Computed change in volume per atom and distance to the site's neighbours for antimony-doped crystals that contain nitrogen

We calculated the change in volume per atom and distance to the site's neighbours of 15 antimony-doped crystals that contain nitrogen with SevenNet-0, using SevenNet 0.13.0, and collected the results in the table below.

```
crystal    crystal structure                      defect  change in volume (%)  mean distance to neighbours (Å)
Si5GeN8                 R-3m  Sb-doped, cell of 28 atoms                   4.8                           2.0891
SiGeN2O                   Cm  Sb-doped, cell of 30 atoms                   4.5                           2.0160
Si3N4                 P6_3/m  Sb-doped, cell of 28 atoms                   4.2                           1.9922
CuPN2                  I-42d  Sb-doped, cell of 40 atoms                   3.9                           2.0632
SiGe5N8                   Pm  Sb-doped, cell of 28 atoms                   2.8                           2.0163
Ge3N4                  I-43d  Sb-doped, cell of 28 atoms                   2.7                           2.0558
Si2GeN4                   Pm  Sb-doped, cell of 28 atoms                   2.7                           1.9910
Si3Ge3N8                 P-6  Sb-doped, cell of 28 atoms                   2.6                           2.0066
WN                  P6_3/mmc  Sb-doped, cell of 32 atoms                   2.4                           2.4642
TaWN2                   Pmm2  Sb-doped, cell of 32 atoms                   2.4                           2.5381
TaNbVN3                 P3m1  Sb-doped, cell of 24 atoms                   2.2                           2.4089
ZrN                rock salt  Sb-doped, cell of 32 atoms                   1.8                           2.5027
Zr2SN2              P6_3/mmc  Sb-doped, cell of 40 atoms                   1.7                           3.0867
W2MoN3                  P3m1  Sb-doped, cell of 48 atoms                   1.4                           2.1978
Li5GaTeN2             P4/mmm  Sb-doped, cell of 36 atoms                  -0.9                           2.8873
```

Ordering the crystals by rising distance to the site's neighbours puts them roughly in order of falling change in volume per atom. Sb-doped Si5GeN8 and Sb-doped Si2GeN4 are an exception. Sb-doped Si5GeN8 has a larger distance to the site's neighbours than Sb-doped Si2GeN4 (2.0891 Å and 1.9910 Å), but a larger change in volume per atom (4.8 % and 2.7 %).

Another exception is Sb-doped CuPN2 compared with Sb-doped Si3Ge3N8. Its distance to the site's neighbours is larger, 2.0632 Å against 2.0066 Å. Its change in volume per atom, at 3.9 %, is nonetheless larger than that of Sb-doped Si3Ge3N8, at 2.6 %. Of all entries, Sb-doped Zr2SN2 has the largest distance to the site's neighbours (3.0867 Å) and Sb-doped Si2GeN4 the smallest distance to the site's neighbours (1.9910 Å). Crystals that contain silicon (6 of them) average 2.0185 Å in distance to the site's neighbours, against 2.4672 Å for the remainder.